### The distance to the site's neighbours and maximum gap near the Fermi level of point defects in crystals that contain silver

We computed the distance to the site's neighbours and maximum gap near the Fermi level of 9 point defects in crystals that contain silver at the r2SCAN level in VASP 6.6.1, and the table gathers the values.

| crystal | crystal structure | defect | mean distance to neighbours (Å) | max. gap near the Fermi level (eV) |
|---|---|---|---|---|
| VAg3O4 | C2/c | Mg-doped, cell of 32 atoms | 2.01 | 0.9 |
| AlAgO2 | P6_3/mmc | 6.25% S | 2.25 | 1.9 |
| InAgS2 | I-42d | 12.5% Zn | 2.39 | 0.7 |
| InAg2BiS4 | Pmn2_1 | 6.25% Cl | 2.86 | 0.6 |
| ScZrAgS4 | Imma | O-doped, cell of 28 atoms | 2.30 | 0.9 |
| AlAgS2 | I-42d | Ga-doped, cell of 32 atoms | 2.28 | 2.4 |
| CrAgSe2 | R3m | Rb-doped, cell of 28 atoms | 3.04 | 0.5 |
| AgCSN | Pnnm | Bi-doped, cell of 32 atoms | 2.23 | 1.7 |
| AgGaS2 | I-42d | Ge-doped, cell of 32 atoms | 2.48 | 0.6 |

The maximum gap near the Fermi level ranges from 0.5 eV for Rb-doped CrAgSe2 to 2.4 eV for Ga-doped AlAgS2. On the whole, the maximum gap near the Fermi level falls as the distance to the site's neighbours rises. One exception is given by Ga-doped AlAgS2 and Mg-doped VAg3O4: the distance to the site's neighbours is larger for Ga-doped AlAgS2 (2.28 Å) than for Mg-doped VAg3O4 (2.01 Å), while the maximum gap near the Fermi level is larger for Ga-doped AlAgS2 (2.4 eV) than for Mg-doped VAg3O4 (0.9 eV).